We calculated the band gap, density and volume per atom for 8 crystals of two elements and collected the results in the table below. The method was PBE+D3(BJ), and the program was the unnamed code.

| crystal | structure | band gap (eV) | density (g/cm³) | volume per atom (Å³) |
|---|---|---|---|---|
| HC8 | P2 | 0.00 | 2.28 | 7.87 |
| LiBr | rock salt | 5.25 | 3.71 | 19.44 |
| SnS | rock salt | 0.66 | 5.22 | 23.99 |
| NbAs | I4_1md | 0.02 | 8.15 | 17.09 |
| HgF2 | CdI2 type | 1.04 | 8.31 | 15.90 |
| RuSi | CsCl type | 0.00 | 8.73 | 12.28 |
| WSi2 | I4/mmm | 0.00 | 10.03 | 13.25 |
| TaN | rock salt | 0.00 | 15.36 | 10.54 |

As a rule, a larger band gap went along with a larger volume per atom in this table. The rule was a tendency, and it had exceptions. The trend breaks for LiBr and SnS. Although the band gap of LiBr is larger (5.25 eV, compared with 0.66 eV for SnS), the volume per atom of LiBr is smaller (19.44 Å³, compared with 23.99 Å³).